Results for density, formation energy and volume per atom of crystals of three elements

For 10 crystals of three elements, the density, formation energy and volume per atom were calculated with PBEsol using VASP, and the values are given below. Unlike the other columns, the mean atomic mass follows directly from the formula.

| crystal | density (g/cm³) | formation energy (eV/atom) | volume per atom (Å³) | mean atomic mass (u) |
|---|---|---|---|---|
| NiCu2Sn (P2_1/m) | 9.518 | −0.1003 | 13.28 | 76 |
| Ti7CoCu8 (Pmm2) | 6.963 | −0.1139 | 13.45 | 56 |
| Pb4Sb2O (I4/mmm) | 9.365 | −0.2430 | 27.57 | 155 |
| NaPtGe3 (I4mm) | 7.367 | −0.2823 | 19.65 | 87 |
| Ba2CuH6 (Cmce) | 4.839 | −0.3587 | 13.13 | 38 |
| Mg2InPd (F-43m) | 6.226 | −0.3769 | 17.99 | 67 |
| NiPdSn2 (Pmc2_1) | 9.445 | −0.4086 | 17.69 | 101 |
| TiNbH4 (R-3m) | 5.457 | −0.4699 | 7.34 | 24 |
| ZrMoP (P-62m) | 7.737 | −1.0858 | 15.61 | 73 |
| Zr4HfN5 (R-3m) | 8.697 | −1.9770 | 11.71 | 61 |

The smallest volume per atom was calculated for TiNbH4 and the largest for Pb4Sb2O, with values of 7.34 Å³ and 27.57 Å³ respectively. Where the mean atomic mass is higher, the volume per atom is mostly larger too. One exception is given by NiCu2Sn, whose mean atomic mass (76 u) is higher than that of Mg2InPd (67 u) while its volume per atom (13.28 Å³) is smaller than that of Mg2InPd (17.99 Å³).